**Calculated minimum direct gap, electron affinity and ionisation energy of films with (110) faces that contain germanium**

The table lists the minimum direct gap, electron affinity and ionisation energy of 9 films with (110) faces that contain germanium, calculated with LDA in VASP 6.6.1. The calculations start from structures that had already been relaxed with PBEsol.

```
crystal        crystal structure             film  minimum direct gap (eV)  electron affinity (eV)  ionisation energy (eV)
SiGe(110)            zinc blende  5.9 Å, H-capped                    1.440                   3.379                    4.82
GePbSeS(110)              Pmn2_1            7.6 Å                    0.924                   3.902                    4.50
GeSn(110)            zinc blende  6.5 Å, H-capped                    1.107                   3.927                    4.75
HfGeTe4(110)              Cmc2_1           11.5 Å                    0.585                   4.438                    4.97
SiGeO4(110)               C222_1           15.0 Å                    3.975                   4.717                    8.60
GeSe2(110)                 I-42d           12.2 Å                    1.419                   4.860                    6.24
CdGeAs2(110)               I-42d            6.3 Å                    0.441                   4.976                    5.29
In2Ge2O7(110)               C2/m           15.7 Å                    1.718                   6.173                    7.71
GeSnO4(110)               I4_1md            9.2 Å                    1.685                   6.663                    8.35
```

A higher ionisation energy tends to go with a larger electron affinity, although not in every case. Take SiGeO4(110) and CdGeAs2(110). The ionisation energy of SiGeO4(110) is higher, 8.60 eV against 5.29 eV, but its electron affinity, 4.717 eV, is smaller than that of CdGeAs2(110), 4.976 eV. Among the crystals listed, SiGeO4(110) has the highest ionisation energy, at 8.60 eV, and GePbSeS(110) the lowest ionisation energy, at 4.50 eV.